Crystals of three elements and their minimum optical phonon frequency, shear modulus and mean nearest-neighbour distance

For 14 crystals of three elements, we compute the minimum optical phonon frequency, shear modulus and mean nearest-neighbour distance with PBEsol, using VASP, and collect the results in the table below.

```
crystal               min. optical phonon at Γ (cm⁻¹)  shear modulus (GPa)  mean nearest-neighbour distance (Å)
CdHg2S3 (Imm2)                                     26                   16                               2.5347
KSnP (P6_3mc)                                      41                   20                               2.8096
Ga2In3As5 (Imm2)                                   45                   32                               2.5116
Cd4TeS3 (P-43m)                                    46                   16                               2.5756
NiSbS (P2_13)                                      91                   60                               2.3984
LiAg2Si (Heusler)                                 105                   39                               2.6725
Ta3SiC4 (P-43m)                                   120                   69                               1.9762
SiGe2C (P-4m2)                                    120                   76                               2.1410
GaRu2P (P2_1)                                     131                   86                               2.3405
LiMgP (Pnma)                                      135                   42                               2.5579
Sc2AlN3 (Imm2)                                    174                   53                               1.9733
V4C3N (Pm-3m)                                     220                  219                               2.0538
MgTiO3 (R-3)                                      224                   90                               1.9011
LiCdN (half-Heusler)                              299                   30                               2.2996
```

Most crystals follow one pattern here: the larger the mean nearest-neighbour distance, the lower the shear modulus. The trend breaks for GaRu2P and Sc2AlN3. Although the mean nearest-neighbour distance of GaRu2P is larger (2.3405 Å, compared with 1.9733 Å for Sc2AlN3), the shear modulus of GaRu2P is higher (86 GPa, compared with 53 GPa). If we split the table, the 3 crystals that contain carbon reach a mean shear modulus of 121 GPa, and the rest reach 44 GPa.